Here we turn to 8 point defects in crystals that contain potassium, whose gap between filled and empty levels and distance to the site's neighbours were calculated with PBEsol. All calculations were made in the unnamed code, and the table below sets out the results.

| crystal | crystal structure | defect | gap between filled and empty levels (eV) | mean distance to neighbours (Å) |
|---|---|---|---|---|
| KClO3 | P2_1/m | F-doped, cell of 40 atoms | 1.711 | 2.059 |
| KZn2BBr2O3 | R32 | Cd-doped, cell of 63 atoms | 3.594 | 2.158 |
| KHF2 | I4/mcm | Cl-doped, cell of 32 atoms | 5.858 | 1.647 |
| K3TaO8 | I-42m | Ti-doped, cell of 48 atoms | 0.095 | 1.991 |
| K6Si2O7 | P2_1/c | Cl-doped, cell of 30 atoms | 0.000 | 2.354 |
| K4ZnP2 | R-3m | Ag-doped, +3% biaxial strain in the (0001) plane, cell of 28 atoms | 0.000 | 2.333 |
| KAuS | Cmcm | N-doped, cell of 24 atoms | 0.448 | 1.978 |
| RbKAs2F12 | P-1 | Sb-doped, cell of 32 atoms | 5.132 | 1.905 |

The gap between filled and empty levels tends to run against the distance to the site's neighbours. Crystals whose distance to the site's neighbours is larger mostly show a smaller gap between filled and empty levels, though not in every case. Compare Cd-doped KZn2BBr2O3 with Ti-doped K3TaO8. The distance to the site's neighbours is 2.158 Å for Cd-doped KZn2BBr2O3 and 1.991 Å for Ti-doped K3TaO8, so that of Cd-doped KZn2BBr2O3 is larger. Even so, the gap between filled and empty levels of Cd-doped KZn2BBr2O3, 3.594 eV, is larger than that of Ti-doped K3TaO8, 0.095 eV.